# Overview of crystals of two elements with calculated volume per atom and density

The table lists the volume per atom and density of 11 crystals of two elements, calculated with MEAM in LAMMPS. Unlike the other columns, the mean atomic mass requires no calculation beyond the formula.

| crystal | structure | mean atomic mass (u) | volume per atom (Å³) | density (g/cm³) |
|---|---|---|---|---|
| Li3Mg2 | C2/m | 13.9 | 21.2 | 1.09 |
| Si7C | Amm2 | 26.1 | 17.7 | 2.45 |
| Al3Co | Cu3Au type | 35.0 | 13.8 | 4.20 |
| AlNi | Pmmn | 42.8 | 12.3 | 5.81 |
| FeCo | Amm2 | 57.4 | 11.5 | 8.32 |
| NiCu4 | C2/m | 62.6 | 11.6 | 8.95 |
| Co3Pd | R-3m | 70.8 | 12.1 | 9.68 |
| Ni2Pd | Immm | 74.6 | 12.4 | 9.97 |
| Ni2Pt | P2/m | 104.2 | 12.4 | 13.94 |
| Ni2Pt | Cmcm | 104.2 | 12.3 | 14.05 |
| VPt2 | Immm | 147.0 | 14.4 | 16.98 |

Of all entries, VPt2 reaches the highest density (16.98 g/cm³), while Li3Mg2 shows the lowest (1.09 g/cm³). Crystals with a higher mean atomic mass mostly have a higher density as well. Among the 3 crystals that contain platinum, the mean density is 14.99 g/cm³, against 6.31 g/cm³ for all other entries.